# Calculated formation energies of crystals that contain tin

For 7 crystals that contain tin, we calculated the formation energies with r2SCAN, using GPAW. The results are collected in the table below. Unlike the calculated values, the mean atomic mass comes from the formula rather than from the calculations.

| crystal | structure | formation energy (eV/atom) | mean atomic mass (u) |
|---|---|---|---|
| SnSiO4 | C222_1 | −2.18 | 35.13 |
| MgSnS2 | Pmmm | −0.98 | 51.78 |
| SrSn2PbSe6 | Imm2 | −0.69 | 100.61 |
| InCu3Au3Sn5 | P3m1 | −0.08 | 124.16 |
| NiCu2Sn | Heusler | 0.07 | 76.12 |
| Si3Ge2SnC2 | Pm | 0.26 | 46.53 |
| SiSn | C222 | 0.42 | 73.40 |

SiSn has the highest formation energy in the table, at 0.42 eV/atom, and SnSiO4 has the lowest formation energy, at −2.18 eV/atom. Comparing the formation energy with the mean atomic mass, no clear trend emerges across these crystals.